# Calculated density of states near the Fermi level and Fermi velocity of crystals of three elements

Set: 9 crystals of three elements. Quantities: density of states near the Fermi level and Fermi velocity. Source: LDA calculations in VASP 6.6.1. The crystal structures were relaxed beforehand with r2SCAN.

| crystal | structure | DOS within 0.2 eV of the Fermi level (states/eV per atom) | mean Fermi velocity (×10⁵ m/s) |
|---|---|---|---|
| TaAlCo2 | Heusler | 0.882 | 2.28 |
| WMoN2 | R-3m | 0.750 | 4.97 |
| Zr2CN | R-3m | 0.261 | 7.96 |
| NiCu2Ag | I-4m2 | 0.475 | 5.77 |
| NbVC | P3m1 | 0.643 | 2.29 |
| CaSiGe | R3m | 0.235 | 4.28 |
| NiCuSb2 | P-3m1 | 0.383 | 7.34 |
| MnRhSb | half-Heusler | 0.648 | 3.89 |
| LaPtSn | half-Heusler | 1.865 | 1.69 |

The density of states near the Fermi level is highest for LaPtSn and lowest for CaSiGe. The two values are 1.865 states/eV per atom and 0.235 states/eV per atom. A higher Fermi velocity usually goes with a lower density of states near the Fermi level in this table. Compare WMoN2 and NbVC. WMoN2 has the higher Fermi velocity, 4.97 ×10⁵ m/s against 2.29 ×10⁵ m/s. Its density of states near the Fermi level, 0.750 states/eV per atom, is still higher than the 0.643 states/eV per atom of NbVC. Likewise, NiCu2Ag does not follow the tendency when set against CaSiGe. Its Fermi velocity is 5.77 ×10⁵ m/s, while CaSiGe has 4.28 ×10⁵ m/s. So NiCu2Ag has the higher Fermi velocity. Its density of states near the Fermi level of 0.475 states/eV per atom is still higher than the 0.235 states/eV per atom of CaSiGe.